Table of shear modulus and density for crystals of space group Pm that contain sulfur

For 7 crystals of space group Pm that contain sulfur, the table lists shear modulus and density as calculated at the PET-OMat-S+D3(BJ) level in UPET 0.3.1.

| crystal | shear modulus (GPa) | density (g/cm³) |
|---|---|---|
| W3MoTe3Se4S | 33 | 8.926 |
| W3MoTe2Se3S3 | 33 | 8.437 |
| W3MoTe2SeS5 | 32 | 7.982 |
| HfPtSe2S2 | 24 | 7.802 |
| Bi4Sb4TeSe5S6 | 17 | 6.377 |
| HfSn3Se4S4 | 18 | 5.630 |
| Sb4S4I3Br | 12 | 5.274 |

Crystals with a higher density mostly have a higher shear modulus as well. The tendency does not hold for Bi4Sb4TeSe5S6 and HfSn3Se4S4. Although Bi4Sb4TeSe5S6 has the higher density, 6.377 g/cm³ compared with 5.630 g/cm³, its shear modulus of 17 GPa is lower than the 18 GPa of HfSn3Se4S4. Averaged over the 3 crystals that contain molybdenum, the shear modulus is 33 GPa. For the rest it is 18 GPa.